# Density of states near the Fermi level, surface energy and work function of films with (100) faces

I calculated the density of states near the Fermi level, surface energy and work function of 7 films with (100) faces with PBEsol, using SIESTA, and collected the results in the following table.

\begin{tabular}{lrrrrr}
\hline
crystal & crystal structure & film & DOS within 0.2 eV of the Fermi level (states/eV per atom) & surface energy (J/m²) & work function (eV) \\
\hline
MnFeNi2(100) & I-4m2 & 7.0 Å & 1.06 & 2.8 & 4.07 \\
NbAl2Ni(100) & I-4m2 & 9.4 Å & 0.80 & 2.1 & 3.93 \\
Hf4CN(100) & Cmmm & 11.3 Å & 0.64 & 2.7 & 3.12 \\
TiPdSi2(100) & Pmn2\_1 & 3.9 Å & 0.61 & 1.6 & 4.41 \\
CoNi2Si6(100) & I4/mmm & 5.7 Å & 0.52 & 1.9 & 4.89 \\
NiPdGe2(100) & Pmn2\_1 & 7.1 Å & 0.46 & 1.6 & 4.48 \\
Li4NiPdAs4(100) & C2/m & 6.3 Å & 0.22 & 0.4 & 3.24 \\
\hline
\end{tabular}

Crystals with a higher density of states near the Fermi level tended to have a higher surface energy as well. NbAl2Ni(100) and Hf4CN(100) went against this. With 0.80 states/eV per atom, NbAl2Ni(100) had a higher density of states near the Fermi level than Hf4CN(100), which had 0.64 states/eV per atom. Even so, the surface energy of NbAl2Ni(100), 2.1 J/m², was lower than that of Hf4CN(100), 2.7 J/m².